## Computed density of states near the Fermi level, formation energy and net spin moment per atom for a set of crystals of three elements

For 11 crystals of three elements, we report the density of states near the Fermi level, formation energy and net spin moment per atom as obtained from calculations with r2SCAN+rVV10, run in the unnamed plane-wave code. The mean atomic mass in the table is not a result of the calculations but follows directly from the chemical formula.

| crystal | structure | DOS within 0.2 eV of the Fermi level (states/eV per atom) | formation energy (eV/atom) | net moment per atom (μB) | mean atomic mass (u) |
|---|---|---|---|---|---|
| Hf3VN4 | Pmmm | 0.235 | -1.828 | 0.3 | 80.3 |
| MnGeTe3 | R-3 | 0.368 | -0.277 | 0.8 | 102.1 |
| MnNi4Ge3 | Im-3m | 0.385 | -0.160 | 0.6 | 63.4 |
| BaEuSi4 | P-3m1 | 0.408 | -0.514 | 1.2 | 66.9 |
| VSnSe4 | P-3m1 | 0.412 | -0.579 | 0.2 | 80.9 |
| Cr2AlN | P6_3/mmc | 0.456 | -0.421 | 1.1 | 36.2 |
| FeCo3Ge | Cmcm | 0.531 | -0.159 | 1.5 | 61.1 |
| CrCuBr4 | P2/m | 0.534 | -0.976 | 0.5 | 72.5 |
| Li2TmIn | Heusler | 2.215 | -0.277 | 0.4 | 74.4 |
| TmInAu2 | Heusler | 2.291 | -0.666 | 0.4 | 169.4 |
| TmInAg2 | Heusler | 2.307 | -0.307 | 0.4 | 124.9 |

Among the crystals listed, the largest net spin moment per atom belongs to FeCo3Ge (1.5 μB) and the smallest net spin moment per atom to VSnSe4 (0.2 μB). In general, the net spin moment per atom runs against the mean atomic mass: where the mean atomic mass is higher, the net spin moment per atom is usually smaller. One departure from this trend is MnGeTe3: its mean atomic mass of 102.1 u is higher than that of Li2TmIn (74.4 u), yet its net spin moment per atom, 0.8 μB, is larger than the 0.4 μB of Li2TmIn. Another case of this kind involves TmInAu2 and VSnSe4. With 169.4 u, the mean atomic mass of TmInAu2 is higher than the 80.9 u found for VSnSe4, and yet the net spin moment per atom of TmInAu2 (0.4 μB) is larger than that of VSnSe4 (0.2 μB).